This report covers 7 tantalum-doped crystals that contain selenium. For each of them I calculated the change in volume per atom, substitution energy and distance to the site's neighbours with PBE+D3(BJ) in the unnamed plane-wave code, and the table gives the values.

| crystal | crystal structure | defect | change in volume (%) | substitution energy (eV) | mean distance to neighbours (Å) |
|---|---|---|---|---|---|
| TiSnSe2S2 | P3m1 | Ta-doped, cell of 24 atoms | -0.1 | 0.819 | 2.54 |
| W4SeS7 | P3m1 | Ta-doped, cell of 48 atoms | 0.1 | -0.717 | 2.43 |
| NbWTe2Se2 | P3m1 | Ta-doped, cell of 24 atoms | 0.2 | 0.219 | 2.67 |
| LuNbSe4 | P-6m2 | Ta-doped, −1% biaxial strain in the (0001) plane, cell of 24 atoms | 0.1 | 0.088 | 2.60 |
| NbWTeSe3 | P3m1 | Ta-doped, cell of 24 atoms | 0.1 | 0.222 | 2.66 |
| ZrHf2Te3Se3 | P3m1 | Ta-doped, cell of 36 atoms | -1.5 | 1.782 | 2.72 |
| WMoSe2S2 | P3m1 | Ta-doped, cell of 24 atoms | 0.5 | -0.669 | 2.50 |

On the whole, a higher substitution energy is mostly found in the crystals whose distance to the site's neighbours is larger. The trend fails for Ta-doped NbWTe2Se2 and Ta-doped TiSnSe2S2. Ta-doped NbWTe2Se2 leads in distance to the site's neighbours, 2.67 Å to 2.54 Å, and yet its substitution energy of 0.219 eV is lower than the 0.819 eV of Ta-doped TiSnSe2S2. The distance to the site's neighbours ranges from 2.43 Å for Ta-doped W4SeS7 to 2.72 Å for Ta-doped ZrHf2Te3Se3. The defect energies are for atoms exchanged with the pure elements, and all defects are neutral.